## Computed band gap, density of states near the Fermi level and density of selected crystals that contain carbon

For 8 crystals that contain carbon, the table lists band gap, density of states near the Fermi level and density as calculated at the r2SCAN+D3(BJ)-ATM level in the unnamed plane-wave code. Unlike the other columns, the mean atomic mass is fixed by the formula.

| crystal | structure | band gap (eV) | DOS within 0.2 eV of the Fermi level (states/eV per atom) | mean atomic mass (u) | density (g/cm³) |
|---|---|---|---|---|---|
| ZrTiC2 | P4/mmm | 0.0 | 0.1 | 40.78 | 5.82 |
| LiHgB2C2 | P-3m1 | 0.0 | 0.2 | 42.20 | 6.73 |
| Hf4C3O | R-3m | 0.0 | 0.3 | 95.75 | 12.90 |
| WSiC2 | P3m1 | 0.0 | 0.3 | 58.99 | 8.53 |
| Ti4C3O | R-3m | 0.0 | 0.4 | 30.44 | 5.04 |
| ZrZnAgC2 | I-4m2 | 0.0 | 0.4 | 57.70 | 5.11 |
| TaC | P6_3/mmc | 0.0 | 0.4 | 96.48 | 12.36 |
| HfTiCN | P3m1 | 0.0 | 0.5 | 63.09 | 9.27 |

The density ranges from 5.04 g/cm³ for Ti4C3O to 12.90 g/cm³ for Hf4C3O. As a rule, a higher mean atomic mass goes with a higher density in this table, with some exceptions. The tendency does not hold for ZrZnAgC2 and ZrTiC2. Although ZrZnAgC2 has the higher mean atomic mass, 57.70 u compared with 40.78 u, its density of 5.11 g/cm³ is lower than the 5.82 g/cm³ of ZrTiC2. I attribute the lower density of ZrZnAgC2 to the room its atoms take up: the volume per atom is 18.75 Å³ for ZrZnAgC2 and 11.63 Å³ for ZrTiC2. Density is the mean atomic mass over the volume per atom, so this difference outweighs the heavier atoms of ZrZnAgC2.